# Results for crystals of space group I4/mmm: elastic constant C12, density of states near the Fermi level and Debye temperature

Below are 16 crystals of space group I4/mmm with their elastic constant C12, density of states near the Fermi level and Debye temperature. All values were calculated with PBEsol in VASP.

```
crystal,C12 (GPa),DOS within 0.2 eV of the Fermi level (states/eV per atom),elastic Debye temperature (K)
NiCu2Ru,197.9,1.2,372.7
V2Al,139.3,0.9,597.9
Ta2Ag3,119.1,0.7,249.8
ScZn2,64.2,0.7,366.5
VNi3,209.7,0.7,541.2
SrRh2P2,83.8,0.6,326.3
LuOs2Si2,121.1,0.6,341.6
ZrV2C3,182.4,0.6,823.6
Zr2TaP3,172.8,0.5,438.1
LuPd2Si2,89.1,0.5,317.2
CaNi2As2,38.3,0.5,349.6
NbNi3,201.4,0.4,476.3
NbSi2,146.2,0.3,664.6
CuAuSn,79.2,0.3,218.5
BaZn2P2,20.2,0.1,307.0
Bi2TeO2,75.2,0.0,244.6
```

The elastic constant C12 ranges from 20.2 GPa for BaZn2P2 up to 209.7 GPa for VNi3. In most cases a higher elastic constant C12 goes with a higher Debye temperature, although there are exceptions. Ta2Ag3 has a higher elastic constant C12 than ScZn2 (119.1 GPa against 64.2 GPa), but its Debye temperature, 249.8 K, is lower than that of ScZn2, 366.5 K. The same happens with NiCu2Ru and V2Al. NiCu2Ru has the higher elastic constant C12, at 197.9 GPa compared with 139.3 GPa, and yet its Debye temperature is lower, at 372.7 K compared with 597.9 K for V2Al.